**Results for crystals that contain strontium: Debye temperature and mean nearest-neighbour distance**

All values in the table come from MACE-MPA-0 calculations in MACE 0.3.16, and they cover the Debye temperature and mean nearest-neighbour distance of 14 crystals that contain strontium.

```
crystal	structure	elastic Debye temperature (K)	mean nearest-neighbour distance (Å)
SrCaCd2	Heusler	194.51	3.4412
SrGa3	Cu3Au type	240.66	3.2160
SrCd2Sb2	P-3m1	166.77	3.0136
Sr6SnPbO2	Fm-3m	278.32	2.8023
Sr2ZrHfP4	P-1	358.85	2.7484
SrTiRu2Si2	P4mm	277.79	2.5781
BaSrZrPbO6	P4_2/mmc	427.25	2.2920
SrZrO3	P4/mbm	554.46	2.2233
BaSrZrRuO6	Cm	430.38	2.1873
BaSrHfTiO6	Pmmm	530.42	2.1817
BaSrSb2O6	Cm	327.28	2.1736
Sr3Cu2O5	Immm	442.06	2.1567
SrCaZr2O6	Pmm2	428.41	2.1455
SrTiO2	R3m	350.22	2.0553
```

There is a tendency for a larger mean nearest-neighbour distance to come with a lower Debye temperature. Against this, SrZrO3 has a larger mean nearest-neighbour distance than SrTiO2 (2.2233 Å against 2.0553 Å), while its Debye temperature is higher: 554.46 K against 350.22 K. Of all the crystals here, SrCaCd2 has the largest mean nearest-neighbour distance (3.4412 Å) and SrTiO2 the smallest (2.0553 Å).